We calculated the mean nearest-neighbour distance and surface energy of 16 films that contain tellurium with PBEsol, using Quantum ESPRESSO, and collect the results here.

```json
[
  {"crystal": "FeTe(11-20)", "crystal structure": "NiAs type", "film": "6.0 Å", "mean nearest-neighbour distance (Å)": 2.527, "surface energy (J/m²)": 0.963},
  {"crystal": "GeSn4Te4Se(11-20)", "crystal structure": "R3m", "film": "6.5 Å", "mean nearest-neighbour distance (Å)": 2.775, "surface energy (J/m²)": 0.428},
  {"crystal": "CdHgTeS(11-20)", "crystal structure": "P3m1", "film": "8.7 Å", "mean nearest-neighbour distance (Å)": 2.559, "surface energy (J/m²)": 0.138},
  {"crystal": "InCuTe2(110)", "crystal structure": "I-42d", "film": "4.4 Å", "mean nearest-neighbour distance (Å)": 2.579, "surface energy (J/m²)": 0.333},
  {"crystal": "ZnCdTe2(110)", "crystal structure": "I-42d", "film": "11.1 Å", "mean nearest-neighbour distance (Å)": 2.649, "surface energy (J/m²)": 0.307},
  {"crystal": "SrTe(110)", "crystal structure": "rock salt", "film": "7.0 Å", "mean nearest-neighbour distance (Å)": 3.254, "surface energy (J/m²)": 0.688},
  {"crystal": "Bi3SbTe4Se2(010)", "crystal structure": "Cm", "film": "4.3 Å", "mean nearest-neighbour distance (Å)": 2.738, "surface energy (J/m²)": 0.314},
  {"crystal": "Hg5Te4Se(010)", "crystal structure": "Cm", "film": "6.8 Å", "mean nearest-neighbour distance (Å)": 2.719, "surface energy (J/m²)": 0.195},
  {"crystal": "Pb6Te3Se2S(010)", "crystal structure": "C2/m", "film": "13.2 Å", "mean nearest-neighbour distance (Å)": 2.902, "surface energy (J/m²)": 0.366},
  {"crystal": "Ge5Te2Se2S(11-20)", "crystal structure": "R3m", "film": "6.0 Å", "mean nearest-neighbour distance (Å)": 2.516, "surface energy (J/m²)": 0.424},
  {"crystal": "Sc2GeTe4(100)", "crystal structure": "I-4m2", "film": "5.8 Å", "mean nearest-neighbour distance (Å)": 2.757, "surface energy (J/m²)": 0.262},
  {"crystal": "Zn2TeSe(11-20)", "crystal structure": "P3m1", "film": "6.2 Å", "mean nearest-neighbour distance (Å)": 2.443, "surface energy (J/m²)": 0.308},
  {"crystal": "CdPb3Te4(100)", "crystal structure": "C2/m", "film": "7.3 Å", "mean nearest-neighbour distance (Å)": 3.007, "surface energy (J/m²)": 0.479},
  {"crystal": "Zn5Te3Se2(11-20)", "crystal structure": "R3m", "film": "6.3 Å", "mean nearest-neighbour distance (Å)": 2.493, "surface energy (J/m²)": 0.348},
  {"crystal": "Pb4TeSe2S(100)", "crystal structure": "I4/mmm", "film": "15.4 Å", "mean nearest-neighbour distance (Å)": 2.923, "surface energy (J/m²)": 0.240},
  {"crystal": "PbTe(001)", "crystal structure": "rock salt", "film": "9.7 Å", "mean nearest-neighbour distance (Å)": 3.135, "surface energy (J/m²)": 0.271}
]
```

The surface energy spans from 0.138 J/m² for CdHgTeS(11-20) to 0.963 J/m² for FeTe(11-20). Knowing the surface energy of a crystal here tells you little about its mean nearest-neighbour distance.